What follows is a table of change in volume per atom and distance to the site's neighbours for 15 point defects in crystals that contain germanium, computed with MACE-MPA-0 in MACE.

```
crystal	crystal structure	defect	change in volume (%)	mean distance to neighbours (Å)
Li2GePbS4	I-42m	Sb-doped, cell of 32 atoms	2.3	2.39
Si13Ge	R3m	7.69% Sb	4.8	2.63
Si5Ge2	R-3m	8.33% Ga	0.2	2.42
SiGe2	C2/m	25% Mn	0.7	2.42
SiGeO4	C2	Sb-doped, cell of 36 atoms	2.2	2.00
GeO2	rutile	V-doped, cell of 24 atoms	1.2	1.94
Si5Ge	Pm	10% Ga	1.7	2.41
Zr5Ge3	P6_3/mcm	8.33% Ga	0.2	2.97
Si5Ge2Sn3	R3m	20% P	-0.5	2.44
Si3Ge5	P3m1	P-doped, cell of 48 atoms	-0.5	2.38
LaCo2Ge2	I4/mmm	25% Bi	7.0	2.60
Si2Ge5Sn	Cm	5% In	1.5	2.64
Fe2SiGe	P-6m2	Ga-doped, cell of 36 atoms	0.9	2.45
Ge	diamond	Cr-doped, cell of 54 atoms	0.1	2.45
SiGe4Sn3	P3m1	Al-doped, cell of 32 atoms	0.9	2.60
```

Of all entries, Zr5Ge3 with 8.33% Ga shows the largest distance to the site's neighbours, 2.97 Å, and V-doped GeO2 the smallest, 1.94 Å. No clear trend links distance to the site's neighbours to change in volume per atom in this set. Take LaCo2Ge2 with 25% Bi and Si2Ge5Sn with 5% In: almost equal in distance to the site's neighbours, at 2.60 Å and 2.64 Å, but clearly apart in change in volume per atom, at 7.0 % and 1.5 %.